## Screening results: minimum optical phonon frequency and Young's modulus for crystals that contain ruthenium

For this screening we calculated the minimum optical phonon frequency and Young's modulus of 12 crystals that contain ruthenium using MACE-MPA-0 as implemented in MACE 0.3.16, and the results are collected in the table.

| crystal | structure | min. optical phonon at Γ (cm⁻¹) | Young's modulus (GPa) |
|---|---|---|---|
| Al4CoPtRu2 | Cmmm | 100 | 272.6 |
| Ti3Ru2 | I4/mmm | 120 | 233.6 |
| Al2CuRu | P4/mmm | 119 | 227.2 |
| CoRuB2 | P2_1/m | 104 | 218.3 |
| Al5NiPt2Ru2 | P4mm | 54 | 179.9 |
| NiCu2Ru | I4/mmm | 147 | 170.8 |
| BaSrRu2O6 | Amm2 | 80 | 167.1 |
| PtRuW6 | P4/mmm | 31 | 113.1 |
| LaEuAl6Ru4 | P6/mmm | -31 | 110.3 |
| FeRuBi2O6 | C2/m | -189 | 98.6 |
| NiRuBi2 | P-3m1 | 90 | 96.4 |
| LaZnRu2 | P6_3/mmc | 28 | 40.2 |

The minimum optical phonon frequency and the Young's modulus follow each other fairly well. A higher minimum optical phonon frequency usually means a higher Young's modulus. An exception to this trend shows up with NiCu2Ru and Al4CoPtRu2. Although NiCu2Ru has the higher minimum optical phonon frequency of the two (147 cm⁻¹ against 100 cm⁻¹), its Young's modulus is lower, at 170.8 GPa against 272.6 GPa. Al4CoPtRu2 stands out with the highest Young's modulus in the table (272.6 GPa), and LaZnRu2 has the lowest Young's modulus (40.2 GPa).

The table lists the phonon frequencies, with imaginary frequencies written as negative numbers. An imaginary frequency means the structure would not stay in this form.